## Band gap, ionisation energy and electron affinity of films that contain phosphorus

We calculated the band gap, ionisation energy and electron affinity of 15 films that contain phosphorus. The method was r2SCAN. The program was VASP. The results are collected in the table below. All structures had been relaxed in advance. That relaxation used PBEsol, a different method.

<table>
<tr><th>crystal</th><th>crystal structure</th><th>film</th><th>band gap (eV)</th><th>ionisation energy (eV)</th><th>electron affinity (eV)</th></tr>
<tr><td>Al2B2PN3(010)</td><td>Cm</td><td>5.4 Å</td><td>2.277</td><td>5.06</td><td>2.8</td></tr>
<tr><td>Al2PN(11-20)</td><td>R3m</td><td>6.9 Å</td><td>1.796</td><td>5.46</td><td>3.7</td></tr>
<tr><td>Cd2PI(11-20)</td><td>R3m</td><td>8.7 Å</td><td>1.777</td><td>5.49</td><td>3.7</td></tr>
<tr><td>GaInAsP(11-20)</td><td>P3m1</td><td>8.1 Å</td><td>1.780</td><td>5.50</td><td>3.7</td></tr>
<tr><td>InP(10-10)</td><td>wurtzite</td><td>14.4 Å</td><td>1.355</td><td>5.35</td><td>4.0</td></tr>
<tr><td>AlInAsP(11-20)</td><td>R3m</td><td>8.2 Å</td><td>1.574</td><td>5.58</td><td>4.0</td></tr>
<tr><td>B3PN2(11-20)</td><td>P3m1</td><td>5.5 Å</td><td>1.351</td><td>5.39</td><td>4.0</td></tr>
<tr><td>InBAsP(11-20)</td><td>P3m1</td><td>7.4 Å</td><td>0.951</td><td>5.03</td><td>4.1</td></tr>
<tr><td>Cd2PCl(11-20)</td><td>R3m</td><td>8.6 Å</td><td>1.340</td><td>5.53</td><td>4.2</td></tr>
<tr><td>Al4SbAs2P(11-20)</td><td>R3m</td><td>8.1 Å</td><td>1.149</td><td>5.40</td><td>4.3</td></tr>
<tr><td>In2SbP(110)</td><td>–</td><td>9 Å, P at the surface</td><td>0.758</td><td>5.04</td><td>4.3</td></tr>
<tr><td>GaP(110)</td><td>zinc blende</td><td>9.6 Å</td><td>1.192</td><td>5.56</td><td>4.4</td></tr>
<tr><td>Al2InP3(010)</td><td>Imm2</td><td>17.8 Å</td><td>1.303</td><td>5.77</td><td>4.5</td></tr>
<tr><td>AlGa3As2P2(11-20)</td><td>R3m</td><td>5.9 Å</td><td>0.526</td><td>5.51</td><td>5.0</td></tr>
<tr><td>BP(110)</td><td>zinc blende</td><td>14.4 Å</td><td>0.618</td><td>5.70</td><td>5.1</td></tr>
</table>

Let us start with the electron affinity. BP(110) has the largest electron affinity in the table, at 5.1 eV. Al2B2PN3(010) has the smallest, at 2.8 eV. Now compare the band gap with the electron affinity. Crystals with a larger band gap mostly have a smaller electron affinity. This is a tendency, not a strict rule. Not every crystal follows this trend. Compare Al2InP3(010) with InBAsP(11-20). Al2InP3(010) has the larger band gap of the two, 1.303 eV against 0.951 eV. Yet its electron affinity is larger, 4.5 eV against 4.1 eV. The table contains 3 crystals that contain nitrogen. For these, the mean electron affinity comes to 3.5 eV. For all others it comes to 4.3 eV.